## Calculated distance to the site's neighbours and change in volume per atom, point defects in crystals that contain germanium

Below are 12 point defects in crystals that contain germanium with their distance to the site's neighbours and change in volume per atom. All values are calculated: rev-vdW-DF2, run in VASP.

| crystal | crystal structure | defect | mean distance to neighbours (Å) | change in volume (%) |
|---|---|---|---|---|
| GeS | Pnma | 12.5% Br, +1.2% biaxial strain in the (100) plane | 2.863 | 2.4 |
| Ge2SeS | Pmn2_1 | 25% Br, +2.4% biaxial strain in the (010) plane | 2.944 | 0.4 |
| GeSe | Pnma | 12.5% Al | 2.547 | −1.1 |
| ScGeSbTe4 | R3m | P-doped, cell of 28 atoms | 2.566 | −2.3 |
| Sc2Ge2S5 | P-3m1 | Ti-doped, cell of 36 atoms | 2.537 | −1.1 |
| GeSnSe2 | Pmn2_1 | 12.5% Bi | 2.848 | −0.3 |
| GeBi3SbTe7 | P3m1 | 14.3% As | 2.876 | −5.2 |
| Ge3F8 | P2_1/c | 16.7% P | 1.640 | 3.8 |
| Ge4TeSe2S | Pm | 12.5% Sb | 2.767 | −0.1 |
| Ge4Se3S | Pm | 12.5% Sb | 2.813 | 1.6 |
| Sc4GeTe7 | P-3m1 | I-doped, cell of 36 atoms | 3.162 | 0.4 |
| InGe2BiSe5 | P3m1 | 25% Sb | 2.804 | 1.0 |

The change in volume per atom does not track the distance to the site's neighbours here, as far as I can see. GeSnSe2 with 12.5% Bi and GeBi3SbTe7 with 14.3% As have nearly the same distance to the site's neighbours, 2.848 Å and 2.876 Å, but clearly different changes in volume per atom: −0.3 % and −5.2 %.